The table below gives band gap and effective electron mass for 11 crystals that contain zirconium, calculated with PBEsol using CP2K. The atomic positions and cell shapes were taken from a prior relaxation with r2SCAN. Keep in mind that the mean atomic mass is fixed by the formula alone and is not a calculated result.

```
crystal        structure  band gap (eV)  mean atomic mass (u)  electron mass (mₑ)
SrZrAl2O6            R32            3.5                 32.88                 1.4
ZrHf3O8             Amm2            4.5                 62.89                 0.9
SrCaZr2O6          I-42m            3.7                 40.61                 0.8
Zr2GeSnO8            I-4            3.6                 41.81                 0.6
Zr3HfO8             C222            4.0                 48.35                 0.6
Ba4Zr2HfTiO12       I4mm            2.6                 57.51                 0.6
BaSrZrHfO6        P4/mmm            3.3                 59.07                 0.5
BaSr2Zr3O9        P4/mmm            3.1                 48.68                 0.5
LaZrNO2             Pmma            1.2                 55.23                 0.4
ZrPtSn2S8           C2/m            0.6                 65.02                 0.4
Sr2ZrPbO6           I4/m            2.5                 56.97                 0.4
```

The band gap ranges from 0.6 eV for ZrPtSn2S8 to 4.5 eV for ZrHf3O8. As a rule, the effective electron mass is larger where the band gap is larger. This is a tendency, not a strict law. Compare Zr3HfO8 with SrZrAl2O6. Although Zr3HfO8 has the larger band gap (4.0 eV, against 3.5 eV), its effective electron mass of 0.6 mₑ is smaller than the 1.4 mₑ of SrZrAl2O6.

With PBEsol, calculated band gaps tend to come out smaller than measured values.